## Mean nearest-neighbour distance and minimum direct gap for sheets that contain selenium

The mean nearest-neighbour distance and minimum direct gap given below for 9 sheets that contain selenium were obtained from r2SCAN+D3(BJ) calculations performed with GPAW.

<table>
<tr><th>crystal</th><th>form</th><th>mean nearest-neighbour distance (Å)</th><th>minimum direct gap (eV)</th></tr>
<tr><td>Ga4TeSe3</td><td>2 layers</td><td>2.47</td><td>1.77</td></tr>
<tr><td>HgSnSe2</td><td>single layer</td><td>2.68</td><td>0.51</td></tr>
<tr><td>Bi2TeSe2</td><td>parallel, Se over Te</td><td>2.94</td><td>1.09</td></tr>
<tr><td>AlSe</td><td>single layer</td><td>2.45</td><td>3.05</td></tr>
<tr><td>WMoSe4</td><td>2 layers</td><td>2.53</td><td>1.52</td></tr>
<tr><td>SnSe2</td><td>parallel, Se over Sn</td><td>2.71</td><td>1.19</td></tr>
<tr><td>Ga3InSe4</td><td>2 layers</td><td>2.48</td><td>1.82</td></tr>
<tr><td>Ga2TeSe</td><td>turned 180°, Se over Te</td><td>2.50</td><td>1.39</td></tr>
<tr><td>BiSbSe3</td><td>2 layers</td><td>2.85</td><td>0.66</td></tr>
</table>

The mean nearest-neighbour distance and the minimum direct gap are inversely correlated in this set: a larger mean nearest-neighbour distance is mostly accompanied by a smaller minimum direct gap. Bi2TeSe2 and HgSnSe2 depart from this trend: Bi2TeSe2 has the larger mean nearest-neighbour distance (2.94 Å against 2.68 Å), yet its minimum direct gap is larger (1.09 eV against 0.51 eV). The values of minimum direct gap span the interval between 0.51 eV, for HgSnSe2, and 3.05 eV, for AlSe.